Let me start with what is in the table: 11 crystals of space group R-3m that contain sulfur and their band gap and lattice parameter a, each value from a VASP calculation with rVV10.

| crystal | band gap (eV) | a (Å) |
|---|---|---|
| GeSb2S4 | 0.000 | 3.555 |
| ZrS2 | 0.872 | 3.705 |
| SnS2 | 0.980 | 3.742 |
| Sb2As2S3 | 0.000 | 3.920 |
| PbS2 | 0.000 | 4.029 |
| YTlS2 | 1.454 | 4.039 |
| KYS2 | 2.250 | 4.053 |
| Hg2SeS | 0.000 | 4.061 |
| RbYS2 | 2.226 | 4.078 |
| Bi2Sb2S3 | 0.000 | 4.203 |
| PbBi2Te2S2 | 0.274 | 4.323 |

Nothing in the table has a lattice parameter a above that of PbBi2Te2S2, 4.323 Å, or below that of GeSb2S4, 3.555 Å. There is no obvious connection in this table between the lattice parameter a of a crystal and its band gap.